Table of Debye temperature, maximum zone-centre phonon frequency without LO shift and Poisson's ratio for crystals that contain molybdenum

The table lists the Debye temperature, maximum zone-centre phonon frequency without LO shift and Poisson's ratio of 12 crystals that contain molybdenum, calculated with PET-OMat-S in UPET.

| crystal | structure | elastic Debye temperature (K) | max. phonon at Γ, no LO shift (cm⁻¹) | Poisson's ratio |
|---|---|---|---|---|
| MoTeO6 | P4/mmm | 720.99 | 890.90 | 0.2023 |
| NbCo6Mo | P4/mmm | 509.19 | 245.69 | 0.2700 |
| Ta2NbMoP4 | Pm | 419.97 | 394.16 | 0.2763 |
| W4Mo3 | Fmmm | 387.65 | 236.31 | 0.2939 |
| InFeMo | I4mm | 335.91 | 253.84 | 0.3043 |
| ZrMoH | Amm2 | 384.23 | 1514.90 | 0.3280 |
| Hf3Mo2N5 | R-3m | 415.01 | 578.41 | 0.3471 |
| Ni3Ag4Mo | R3m | 260.87 | 253.89 | 0.3783 |
| TaNbMo2 | Heusler | 292.97 | 241.25 | 0.3787 |
| FeMoSn | P6_3/mmc | 268.17 | 227.07 | 0.3818 |
| AlCu2Mo3 | P4/mmm | 320.71 | 346.08 | 0.3891 |
| ZrMoSiC | R3m | 296.27 | 602.58 | 0.4145 |

MoTeO6 has the highest Debye temperature in the table (720.99 K). The lowest belongs to Ni3Ag4Mo (260.87 K). Where the Debye temperature is higher, the Poisson's ratio is usually lower. AlCu2Mo3 has a higher Debye temperature than Ni3Ag4Mo (320.71 K against 260.87 K). Its Poisson's ratio, at 0.3891, is nevertheless higher than the 0.3783 of Ni3Ag4Mo.